The volume per atom, Poisson's ratio and bulk modulus of the 14 crystals that contain copper in the following table are calculated values, obtained with r2SCAN as implemented in the unnamed code.

| crystal | volume per atom (Å³) | Poisson's ratio | bulk modulus (GPa) |
|---|---|---|---|
| CdCu2SiTe4 (Aem2) | 28.31 | 0.3304 | 49.32 |
| In2CuBiSe2 (I-4m2) | 28.85 | 0.3384 | 49.38 |
| In4Cu4Te3SeS4 (P1) | 24.81 | 0.3269 | 59.15 |
| In2Cu2TeSeS2 (P1) | 24.16 | 0.3296 | 60.89 |
| InCuSe2 (I-42d) | 24.57 | 0.3312 | 61.15 |
| In4Cu4TeSe3S4 (P1) | 23.50 | 0.3306 | 61.74 |
| Cu2GeSe3 (Cm) | 21.79 | 0.3757 | 65.02 |
| Y4In3Cu (Im-3m) | 25.39 | 0.2901 | 65.67 |
| BaCuGe3 (Fmm2) | 21.19 | 0.2434 | 66.11 |
| AlInCu2Se4 (I-4) | 23.05 | 0.3216 | 66.16 |
| ThAl8Cu4 (I4/mmm) | 15.43 | 0.2777 | 114.47 |
| Cu3Ag (Cu3Au type) | 12.94 | 0.3467 | 142.84 |
| ScAlCu2O4 (P-3m1) | 11.31 | 0.3357 | 163.60 |
| CuAgRhIr (P3m1) | 14.26 | 0.3342 | 200.82 |

At one end of the range stands CuAgRhIr, whose bulk modulus of 200.82 GPa is the highest in the table, and at the other end CdCu2SiTe4, with 49.32 GPa. The volume per atom and the bulk modulus tend to move in opposite directions: where the volume per atom is larger, the bulk modulus is mostly lower. The tendency does not hold for every pair. Y4In3Cu has the larger volume per atom (25.39 Å³ against 24.16 Å³ for In2Cu2TeSeS2), yet its bulk modulus of 65.67 GPa is higher than that of In2Cu2TeSeS2, at 60.89 GPa. The 7 crystals that contain selenium have a mean bulk modulus of 60.50 GPa, while the remaining ones average 114.69 GPa.